# Computed volume per atom and density, crystals that contain silicon

For 15 crystals that contain silicon, the table shows volume per atom and density. These are results of CHGNet 0.3.0 calculations run in the chgnet package. Unlike the other columns, mean atomic mass follows from the formula alone.

<table>
<tr><th>crystal</th><th>volume per atom (Å³)</th><th>mean atomic mass (u)</th><th>density (g/cm³)</th></tr>
<tr><td>SiSn (wurtzite)</td><td>27.8</td><td>73.4</td><td>4.39</td></tr>
<tr><td>BaPtSi (P2_13)</td><td>25.3</td><td>120.2</td><td>7.89</td></tr>
<tr><td>Si3Sn (P2_1/m)</td><td>23.6</td><td>50.7</td><td>3.56</td></tr>
<tr><td>LaCoSi (P4/nmm)</td><td>20.0</td><td>75.3</td><td>6.26</td></tr>
<tr><td>SnSiO4 (P312)</td><td>19.9</td><td>35.1</td><td>2.93</td></tr>
<tr><td>CeFeSi (P4/nmm)</td><td>18.0</td><td>74.7</td><td>6.89</td></tr>
<tr><td>LaNi2Si (R-3m)</td><td>17.3</td><td>71.1</td><td>6.81</td></tr>
<tr><td>SiGeO4 (C2)</td><td>16.9</td><td>27.5</td><td>2.70</td></tr>
<tr><td>LaFe2Si2 (I4/mmm)</td><td>16.3</td><td>61.4</td><td>6.23</td></tr>
<tr><td>Si7C (R3)</td><td>16.1</td><td>26.1</td><td>2.70</td></tr>
<tr><td>Ti3V2Si3 (P6_3/mcm)</td><td>14.5</td><td>41.2</td><td>4.74</td></tr>
<tr><td>SiGeN2O (Cm)</td><td>13.1</td><td>28.9</td><td>3.68</td></tr>
<tr><td>Ti3SiC2 (P6_3/mmc)</td><td>12.0</td><td>32.6</td><td>4.50</td></tr>
<tr><td>ZrHfSiO6 (P3m1)</td><td>10.2</td><td>43.8</td><td>7.14</td></tr>
<tr><td>SiGe3O8 (C2/m)</td><td>9.3</td><td>31.2</td><td>5.57</td></tr>
</table>

On the whole, the mean atomic mass is higher where the volume per atom is larger. SiGeO4 and ZrHfSiO6 are an exception. The volume per atom of SiGeO4, 16.9 Å³, exceeds that of ZrHfSiO6, 10.2 Å³, yet the mean atomic mass of SiGeO4 is lower: 27.5 u against 43.8 u. The volume per atom ranges from 9.3 Å³ for SiGe3O8 to 27.8 Å³ for SiSn.